Linear thermal expansion coefficient at 300 K and band gap for a set of crystals that contain zinc

The table below lists the calculated linear thermal expansion coefficient at 300 K and band gap of 9 crystals that contain zinc, obtained with PBEsol in Quantum ESPRESSO.

| crystal | linear thermal expansion at 300 K (×10⁻⁶/K) | band gap (eV) |
|---|---|---|
| MgZnSe2 (P-4m2) | 5.7 | 1.74 |
| MgZn2Se3 (P3m1) | 5.9 | 1.43 |
| ZnBeCdTe3 (P3m1) | 6.2 | 1.15 |
| MgZn3Te4 (P-43m) | 6.9 | 1.34 |
| ZnBeSe2 (P-4m2) | 7.3 | 2.36 |
| ZnAlRh2 (P4/mmm) | 9.2 | 0.00 |
| Li2MgZnAs2 (P-4m2) | 16.1 | 1.01 |
| MgZnAg2 (Heusler) | 21.5 | 0.00 |
| LiZn (Fd-3m) | 26.2 | 0.00 |

If the rows are compared pairwise, the one with the larger linear thermal expansion coefficient at 300 K usually has the smaller band gap. Compare ZnBeSe2 with MgZn2Se3. With 7.3 ×10⁻⁶/K against 5.9 ×10⁻⁶/K, ZnBeSe2 has the larger linear thermal expansion coefficient at 300 K, and still its band gap is larger: 2.36 eV against 1.43 eV. Splitting the table helps. For the 3 crystals that contain selenium, the mean linear thermal expansion coefficient at 300 K is 6.3 ×10⁻⁶/K, and for the remaining ones it is 14.3 ×10⁻⁶/K. Reading down the column, LiZn has the largest linear thermal expansion coefficient at 300 K, 26.2 ×10⁻⁶/K, and MgZnSe2 the smallest, 5.7 ×10⁻⁶/K.